Calculated bulk modulus and Debye temperature for crystals that contain zinc

Here is a table of 7 crystals that contain zinc with their bulk modulus and Debye temperature, all calculated with PET-OMAD-S in UPET.

| crystal | structure | bulk modulus (GPa) | elastic Debye temperature (K) |
|---|---|---|---|
| ZnCdHg10Te12 | P1 | 31.35 | 132.73 |
| ZnCd4Te5 | R3m | 41.02 | 168.53 |
| Zn4Te3S | P-43m | 53.52 | 239.36 |
| Zn4TeSe3 | P-43m | 58.34 | 256.35 |
| ZnHg5SeS5 | P2 | 59.03 | 175.55 |
| Mg2ZnCuS4 | P4mm | 88.74 | 455.81 |
| ZrZnIr2 | Heusler | 211.97 | 292.77 |

If you compare Debye temperatures and bulk moduli, the crystals with the higher Debye temperatures mostly also have the higher bulk moduli. Zn4Te3S goes against this. Its Debye temperature is higher than that of ZnHg5SeS5 (239.36 K against 175.55 K), yet its bulk modulus is lower (53.52 GPa against 59.03 GPa). The mean bulk modulus is 46.06 GPa for the 4 crystals that contain tellurium and 119.91 GPa for all the others.